# Single layers: minimum direct gap and mean nearest-neighbour distance

For 19 single layers, the minimum direct gap and mean nearest-neighbour distance were calculated with PBEsol in GPAW, and the results are collected in the table.

```
crystal,minimum direct gap (eV),mean nearest-neighbour distance (Å)
Sc2Sb2Te3S3,1.1,2.67
NbSeSI2,1.4,2.53
GaIn2Sb3Se9,0.9,2.69
CdGeCl6,2.7,2.35
InI3,2.0,2.91
TaReS4,1.6,2.39
ZnGeBr5Cl,1.6,2.45
SnBiSbS4,0.8,2.75
Al3GaIn2Te3Se6,1.0,2.53
In2PICl2,0.2,2.64
W3MoSe8,1.6,2.52
BAs,0.7,1.95
HgPSeS2,1.7,2.16
Bi2Sb2Te3Se3,1.1,2.91
SnBrN,1.6,2.33
CaGeBr5Cl,1.8,2.48
SbP,0.3,2.41
Mg2SnBr6,3.2,2.70
Ti2SeS3,0.4,2.42
```

The largest minimum direct gap in the table belongs to Mg2SnBr6 (3.2 eV), the smallest to In2PICl2 (0.2 eV). In this table, the mean nearest-neighbour distance and the minimum direct gap show no clear relation to each other. Taking the 4 crystals that contain bromine as a group, their mean minimum direct gap is 2.1 eV. The remaining crystals average 1.2 eV. For GaIn2Sb3Se9 the mean nearest-neighbour distance is 2.69 Å and for Mg2SnBr6 it is 2.70 Å, almost the same. Their minimum direct gap, at 0.9 eV and 3.2 eV, is clearly different.